### A table of Fermi velocity and density of states near the Fermi level for crystals of space group R3m

For this table we took 12 crystals of space group R3m and ran PBEsol calculations in FLEUR to get their Fermi velocity and density of states near the Fermi level. The mean atomic mass column came from the formulas, not from the calculations.

```
crystal	mean Fermi velocity (×10⁵ m/s)	DOS within 0.2 eV of the Fermi level (states/eV per atom)	mean atomic mass (u)
Cu2PtIr	3.50	0.9	129
VMoC	3.59	0.8	53
NiCu2Pt	3.59	0.9	95
TiWPC	3.92	0.5	69
ZrTiN2	4.38	0.4	42
Hg2PF	5.41	0.2	113
InTe3	5.66	0.6	124
WMoC	5.80	0.5	97
TlAuP2	5.96	0.6	116
ZrHfNO	7.06	0.4	75
ZrHfCN	8.53	0.2	74
Al2CuAg	9.03	0.3	56
```

- Looking down the Fermi velocity column, Al2CuAg came out on top with 9.03 ×10⁵ m/s, while Cu2PtIr was at the other end with 3.50 ×10⁵ m/s.
- When we lined up density of states near the Fermi level against Fermi velocity, the crystals with a higher density of states near the Fermi level mostly had a lower Fermi velocity, though not in every case.
- Take TlAuP2 and ZrTiN2. TlAuP2 had a higher density of states near the Fermi level (0.6 states/eV per atom vs. 0.4 states/eV per atom) but a higher Fermi velocity (5.96 ×10⁵ m/s vs. 4.38 ×10⁵ m/s), which went against the trend.
- Likewise, when we put ZrHfNO next to Hg2PF, ZrHfNO had the higher density of states near the Fermi level at 0.4 states/eV per atom compared with 0.2 states/eV per atom, but for Fermi velocity it was the other way round from what the trend suggested, with 7.06 ×10⁵ m/s for ZrHfNO being higher than 5.41 ×10⁵ m/s for Hg2PF.